The table below lists the maximum zone-centre phonon frequency without LO shift, bulk modulus and Young's modulus of 9 crystals of space group Pmmm. All values were calculated with PBEsol in the unnamed code.

<table>
<tr><th>crystal</th><th>max. phonon at Γ, no LO shift (cm⁻¹)</th><th>bulk modulus (GPa)</th><th>Young's modulus (GPa)</th></tr>
<tr><td>ZrTa3C4</td><td>675.36</td><td>316.4</td><td>540.05</td></tr>
<tr><td>Ti4CN3</td><td>668.01</td><td>293.1</td><td>499.82</td></tr>
<tr><td>Y3Sc4InN8</td><td>653.43</td><td>189.0</td><td>315.00</td></tr>
<tr><td>Sc3InN4</td><td>594.97</td><td>204.0</td><td>336.22</td></tr>
<tr><td>Hf3VN4</td><td>594.39</td><td>267.3</td><td>402.10</td></tr>
<tr><td>TiPdSi2</td><td>357.88</td><td>163.8</td><td>85.76</td></tr>
<tr><td>AlFeNiIr</td><td>350.41</td><td>216.3</td><td>221.56</td></tr>
<tr><td>Ti2ZnSn</td><td>266.08</td><td>118.1</td><td>158.22</td></tr>
<tr><td>CoNiMo2</td><td>255.06</td><td>273.1</td><td>325.60</td></tr>
</table>

A higher maximum zone-centre phonon frequency without LO shift mostly goes with a higher Young's modulus in this table, but not in every case. Not all crystals follow the trend, as TiPdSi2 and CoNiMo2 show. The maximum zone-centre phonon frequency without LO shift is higher for TiPdSi2 (357.88 cm⁻¹ versus 255.06 cm⁻¹), but the Young's modulus of TiPdSi2, 85.76 GPa, is lower than that of CoNiMo2, 325.60 GPa. A second case of this kind is given by Y3Sc4InN8 and Hf3VN4. The maximum zone-centre phonon frequency without LO shift is 653.43 cm⁻¹ for Y3Sc4InN8 and 594.39 cm⁻¹ for Hf3VN4, so it is higher for Y3Sc4InN8. The Young's modulus, however, is 315.00 GPa for Y3Sc4InN8 and 402.10 GPa for Hf3VN4, which means that it is lower for Y3Sc4InN8. The table can be split into the 4 crystals that contain nitrogen and the rest. The mean maximum zone-centre phonon frequency without LO shift is 627.70 cm⁻¹ for the first group and 380.96 cm⁻¹ for the second.